### Formation energy and maximum zone-centre phonon frequency without LO shift for crystals of space group P2/m that contain copper

This section collects formation energy and maximum zone-centre phonon frequency without LO shift for 9 crystals of space group P2/m that contain copper. All values are my own MACE-MPA-0 results from MACE 0.3.16.

| crystal | formation energy (eV/atom) | max. phonon at Γ, no LO shift (cm⁻¹) |
|---|---|---|
| CuAuSnBi | -0.0523 | 172.95 |
| ZnCu7 | -0.0240 | 232.82 |
| Cu5Pt | -0.0723 | 236.71 |
| AlCu5 | -0.0906 | 290.25 |
| Al2CuRh | -0.4707 | 313.08 |
| CrCuWS4 | -0.4236 | 414.19 |
| InCu7O4 | -0.5037 | 589.92 |
| GaInCu2O4 | -1.3475 | 625.93 |
| ScAlCu2O4 | -2.3097 | 691.40 |

As a rule, a higher formation energy goes with a lower maximum zone-centre phonon frequency without LO shift here, with some exceptions. ZnCu7 and CuAuSnBi go against this: ZnCu7 has the higher formation energy of the two (-0.0240 eV/atom against -0.0523 eV/atom), yet its maximum zone-centre phonon frequency without LO shift is higher (232.82 cm⁻¹ against 172.95 cm⁻¹). I find the largest value of maximum zone-centre phonon frequency without LO shift for ScAlCu2O4, 691.40 cm⁻¹, and the smallest for CuAuSnBi, 172.95 cm⁻¹.